This exercise uses 9 crystals that contain tellurium. Their densities of states near the Fermi level come from calculations with r2SCAN in the unnamed plane-wave code. Structure relaxation was done earlier, with PBE. The mean atomic mass is not a calculated result. It follows from the formula.

| crystal | mean atomic mass (u) | DOS within 0.2 eV of the Fermi level (states/eV per atom) |
|---|---|---|
| Pt3Te4 (R-3m) | 156.5 | 0.316 |
| Mn3TeS2 (P3m1) | 59.4 | 0.162 |
| CaTiTeO2 (P3m1) | 49.5 | 0.183 |
| Zr6MnTe2 (P-62m) | 95.3 | 0.586 |
| PrSbTe (P4/nmm) | 130.1 | 0.243 |
| In2GeTe2S2 (Imm2) | 88.8 | 0.193 |
| SmSbTe (P4/nmm) | 133.2 | 1.179 |
| MnPtTe2 (P-3m1) | 126.3 | 0.510 |
| Cd3TeS2 (P-3m1) | 88.2 | 0.162 |

Sort the crystals by mean atomic mass. The density of states near the Fermi level then mostly grows as well. So a higher mean atomic mass tends to mean a higher density of states near the Fermi level. Compare Pt3Te4 and Zr6MnTe2. The mean atomic mass is higher for Pt3Te4, 156.5 u against 95.3 u. Still, the density of states near the Fermi level of Pt3Te4 is lower, 0.316 states/eV per atom against 0.586 states/eV per atom. Split the table in two. The 3 crystals that contain sulfur have a mean density of states near the Fermi level of 0.172 states/eV per atom. The rest have 0.503 states/eV per atom.